# Data on mean nearest-neighbour distance, maximum zone-centre phonon frequency without LO shift and minimum optical phonon frequency for crystals of space group P3m1

Using SevenNet with SevenNet-l3i5, we calculated the mean nearest-neighbour distance, maximum zone-centre phonon frequency without LO shift and minimum optical phonon frequency of 16 crystals of space group P3m1, and the results are collected in the table.

| crystal | mean nearest-neighbour distance (Å) | max. phonon at Γ, no LO shift (cm⁻¹) | min. optical phonon at Γ (cm⁻¹) |
|---|---|---|---|
| Si3CO8 | 1.505 | 1335 | −208.8 |
| BeCu3O4 | 1.826 | 669 | 29.1 |
| Ga2CO | 1.979 | 642 | 109.9 |
| TiCr4CN4 | 2.018 | 813 | 97.9 |
| CrMoC | 2.037 | 632 | 173.7 |
| RuWCN | 2.101 | 867 | −35.9 |
| Al2Ga4As3N3 | 2.140 | 556 | 34.8 |
| Ce2LuScO6 | 2.227 | 488 | 54.5 |
| Zn4TeSeS2 | 2.422 | 302 | 31.0 |
| TiAlCo8W2 | 2.437 | 400 | 29.1 |
| Ta2NbWP4 | 2.507 | 436 | 86.6 |
| Co2RhIr | 2.517 | 296 | 83.7 |
| Al7Co4Ag3 | 2.532 | 397 | 24.8 |
| GaIn2As2P | 2.549 | 329 | 52.9 |
| Cd2TeSe | 2.738 | 164 | 30.3 |
| HgZnTe2 | 2.743 | 149 | 27.3 |

Across the table, mean nearest-neighbour distance mostly falls as maximum zone-centre phonon frequency without LO shift increases, so a higher maximum zone-centre phonon frequency without LO shift tends to mean a smaller mean nearest-neighbour distance. For RuWCN (maximum zone-centre phonon frequency without LO shift 867 cm⁻¹, mean nearest-neighbour distance 2.101 Å) and Ga2CO (maximum zone-centre phonon frequency without LO shift 642 cm⁻¹, mean nearest-neighbour distance 1.979 Å), the tendency fails: the higher maximum zone-centre phonon frequency without LO shift belongs to RuWCN, yet its mean nearest-neighbour distance is larger. Values of mean nearest-neighbour distance range from 1.505 Å for Si3CO8 up to 2.743 Å for HgZnTe2.

Sign convention: a negative value in the phonon frequency column marks an imaginary mode, and such a mode means the structure is unstable in this form.